Using PBEsol in SIESTA 5.4.2, we calculated the volume per atom, maximum atomic spin moment and band gap of 6 crystals that contain selenium, which the table below summarizes. The mean atomic mass is not a calculated result but follows directly from the chemical formula. PBEsol usually gives band gaps smaller than measured values.

| crystal | structure | volume per atom (Å³) | max. spin moment of an atom (μB) | band gap (eV) | mean atomic mass (u) |
|---|---|---|---|---|---|
| CoCu2PbSe4 | I-42m | 23.187 | 1.77 | 0.000 | 88.6 |
| GaMo4Se8 | F-43m | 20.184 | 0.20 | 0.000 | 83.5 |
| Mn2ZnSe4 | spinel | 21.151 | 3.77 | 0.000 | 70.2 |
| MnCdSeS | Cm | 23.964 | 4.43 | 1.116 | 69.6 |
| MnCuSe2 | P3m1 | 22.001 | 4.10 | 0.000 | 69.1 |
| VAlSe2O2 | Cmmm | 14.408 | 1.51 | 0.000 | 44.6 |

Of the crystals in the table, MnCdSeS has the largest volume per atom (23.964 Å³) and VAlSe2O2 the smallest volume per atom (14.408 Å³). Crystals with a larger volume per atom tend to have a larger maximum atomic spin moment as well. The trend does not hold for CoCu2PbSe4 and Mn2ZnSe4. Although the volume per atom of CoCu2PbSe4 is larger (23.187 Å³ compared with 21.151 Å³), its maximum atomic spin moment is smaller, at 1.77 μB against 3.77 μB. Crystals that contain manganese, 3 in number, have a mean volume per atom of 22.372 Å³, whereas the others have one of 19.260 Å³.